## Defect formation energy, maximum shift of a host atom and outward shift of the neighbours, germanium vacancies

Below are defect formation energy, maximum shift of a host atom and outward shift of the neighbours of 10 germanium vacancies. All values were calculated with PBE in GPAW 26.7.0.

| crystal | crystal structure | defect | defect formation energy (eV) | max. shift of a host atom (Å) | mean outward shift of neighbours (Å) |
|---|---|---|---|---|---|
| GeSnO4 | Pmn2_1 | Ge vacancy, cell of 23 atoms | 10.97 | 0.3 | 0.14 |
| SiGeO4 | Cmmm | Ge vacancy, cell of 23 atoms | 10.32 | 0.1 | 0.08 |
| Si3Ge5 | P-42m | Ge vacancy (next to 1 Ge and 3 Si), −1% biaxial strain in the (001) plane, cell of 31 atoms | 3.10 | 0.5 | -0.36 |
| Si3Ge | P3m1 | Ge vacancy, cell of 35 atoms | 3.04 | 0.3 | -0.22 |
| Si5Ge7 | Cm | Ge vacancy (site 2 of 7), cell of 23 atoms | 2.97 | 0.3 | -0.09 |
| Si13Ge3 | R3m | Ge vacancy (site 3 of 3), cell of 31 atoms | 2.89 | 0.5 | -0.13 |
| SiGe | Cm | Ge vacancy (site 1 of 5), cell of 29 atoms | 2.86 | 0.4 | -0.27 |
| GeP | – | Ge vacancy (site 3 of 3), sheet, cell of 35 atoms | 1.64 | 2.3 | -0.67 |
| Ge2Sn | P3m1 | Ge vacancy (next to 4 Ge), cell of 23 atoms | 1.55 | 2.1 | -0.59 |
| Ge7Te4SeS2 | Cm | Ge vacancy (site 6 of 7), cell of 41 atoms | 0.52 | 0.4 | 0.08 |

- Maximum shift of a host atom spans from 0.1 Å for the Ge vacancy in SiGeO4 to 2.3 Å for the Ge vacancy in GeP.
- Crystals with a larger maximum shift of a host atom mostly have a smaller outward shift of the neighbours, with some exceptions.
- The Ge vacancy in Ge7Te4SeS2 and the Ge vacancy in Si3Ge go against this: the Ge vacancy in Ge7Te4SeS2 has the larger maximum shift of a host atom (0.4 Å against 0.3 Å) but the larger outward shift of the neighbours (0.08 Å against -0.22 Å).